### Table of surface energy, mean nearest-neighbour distance and work function for films that contain platinum

Using the unnamed code with r2SCAN, we calculated the surface energy, mean nearest-neighbour distance and work function of 9 films that contain platinum. The table summarises these values.

```
crystal,crystal structure,film,surface energy (J/m²),mean nearest-neighbour distance (Å),work function (eV)
TiPtSi2(010),Pmc2_1,18.7 Å,1.4,2.4015,4.845
Pd5PtSi3(010),Amm2,5.6 Å,1.6,2.3769,4.705
Co3Ni2Pt(001),I4_1/amd,5.3 Å,2.5,2.5379,4.517
Al2Pt(100),I4/mcm,9.1 Å,1.5,2.5513,4.388
TiPtGe(110),half-Heusler,6.3 Å,2.1,2.5201,4.351
Hf2AlPt2Sb(110),I-42d,8.8 Å,1.9,2.6033,4.111
AuPtSn8(010),C222,5.9 Å,0.3,2.7683,4.063
Sc2PtIr(110),P4/mmm,9.1 Å,1.6,2.7266,3.997
BaZnGaPt(11-20),R3m,8.8 Å,0.8,2.6966,2.918
```

- Among these crystals, AuPtSn8(010) has the largest mean nearest-neighbour distance, at 2.7683 Å, and Pd5PtSi3(010) the smallest mean nearest-neighbour distance, at 2.3769 Å.
- There is a general tendency for the mean nearest-neighbour distance to be smaller in crystals whose work function is larger.
- Compare AuPtSn8(010) with BaZnGaPt(11-20). Although the work function of AuPtSn8(010) (4.063 eV) is larger than that of BaZnGaPt(11-20) (2.918 eV), the mean nearest-neighbour distance of AuPtSn8(010) (2.7683 Å) is larger than that of BaZnGaPt(11-20) (2.6966 Å).